Point defects in crystals that contain germanium: maximum atomic spin moment and gap between filled and empty levels

This report covers 7 point defects in crystals that contain germanium. Their maximum atomic spin moment and gap between filled and empty levels were obtained from LAK calculations carried out with VASP. We did not relax the structures with the same method. They had been relaxed with PBEsol before these calculations.

```
crystal     crystal structure                                                                  defect  max. spin moment of an atom (μB)  gap between filled and empty levels (eV)
GeSnO4                   Cmmm                                            Sn vacancy, cell of 23 atoms                              0.71                                       0.0
TiGeO4                   Cmmm                                            Ti vacancy, cell of 23 atoms                              0.65                                       0.0
CrGeTe3                     –                                       Sb-doped, sheet, cell of 30 atoms                              3.20                                       0.3
SiGeN2O                    Cm  Si vacancy, −2.25% biaxial strain in the (100) plane, cell of 29 atoms                              0.76                                       0.4
ZrHfTiGeO8                 Pm                                                                 6.25% N                              0.59                                       1.5
GeTe2O6                P2_1/c                                                                 8.33% F                              0.49                                       1.7
Si3Ge3N8                   R3                                               C-doped, cell of 28 atoms                              0.42                                       1.9
```

There is a tendency in the table: a larger maximum atomic spin moment mostly comes with a smaller gap between filled and empty levels. Compare the Si vacancy in SiGeN2O with the Ti vacancy in TiGeO4. Although the Si vacancy in SiGeN2O has a larger maximum atomic spin moment (0.76 μB versus 0.65 μB), its gap between filled and empty levels is larger (0.4 eV versus 0.0 eV).